Calculations with PBEsol in GPAW gave the maximum atomic spin moment and density of states near the Fermi level of 6 point defects in crystals that contain germanium shown in the table.

| crystal | crystal structure | defect | max. spin moment of an atom (μB) | DOS within 0.4 eV of the Fermi level (states/eV per atom) |
|---|---|---|---|---|
| MnAlGe | P4/nmm | Mn vacancy, cell of 23 atoms | 2.142 | 0.479 |
| Co5Ru2Si2Ge2 | P3m1 | 20% Al | 1.156 | 0.842 |
| CeLuMgGe2 | Cmmm | 25% Si | 0.394 | 1.271 |
| Si5Ge4C | R3m | V-doped, cell of 30 atoms | 1.198 | 0.192 |
| GeFe2O4 | spinel | In-doped, cell of 28 atoms | 3.572 | 0.451 |
| FeGe | P2_13 | Fe vacancy, cell of 31 atoms | 1.514 | 0.813 |

Density of states near the Fermi level ranges from 0.192 states/eV per atom for V-doped Si5Ge4C to 1.271 states/eV per atom for CeLuMgGe2 with 25% Si. Crystals with a larger maximum atomic spin moment tend to have a lower density of states near the Fermi level. The Mn vacancy in MnAlGe departs from the tendency relative to V-doped Si5Ge4C: maximum atomic spin moment 2.142 μB against 1.198 μB, density of states near the Fermi level 0.479 states/eV per atom against 0.192 states/eV per atom. Its density of states near the Fermi level is thus higher although its maximum atomic spin moment is larger.